## Calculated minimum optical phonon frequency, effective electron mass, lattice parameter a and band gap of crystals of space group P2/m that contain bromine

The table lists the calculated minimum optical phonon frequency, effective electron mass, lattice parameter a and band gap of 7 crystals of space group P2/m that contain bromine, obtained with PBE+D3(BJ) in the unnamed code.

```
crystal    min. optical phonon at Γ (cm⁻¹)  electron mass (mₑ)  a (Å)  band gap (eV)
Al2PBrCl2                             16.6               0.558  6.674           1.93
CaCdBr4                               48.2               0.373  6.302           3.02
TaSbBr8                              -33.4               0.514  6.161           0.36
InCuBr4                               11.5               0.427  6.155           0.36
Sc2PBrCl2                            -54.8               2.986  6.054           1.33
Lu2PBrCl2                            -52.9               0.846  6.040           1.82
TaAsBr8                              -58.0               0.465  6.030           0.43
```

The minimum optical phonon frequency ranges from -58.0 cm⁻¹ for TaAsBr8 to 48.2 cm⁻¹ for CaCdBr4. A larger lattice parameter a tends to go with a higher minimum optical phonon frequency. Although the lattice parameter a of Al2PBrCl2 is larger than that of CaCdBr4 (6.674 Å against 6.302 Å), its minimum optical phonon frequency is lower (16.6 cm⁻¹ against 48.2 cm⁻¹). The lattice parameter a of TaSbBr8 (6.161 Å) is close to that of InCuBr4 (6.155 Å), while the minimum optical phonon frequency is -33.4 cm⁻¹ and 11.5 cm⁻¹ respectively.

The table reports imaginary phonon frequencies with a negative sign. A structure with such a frequency is not stable in the form considered.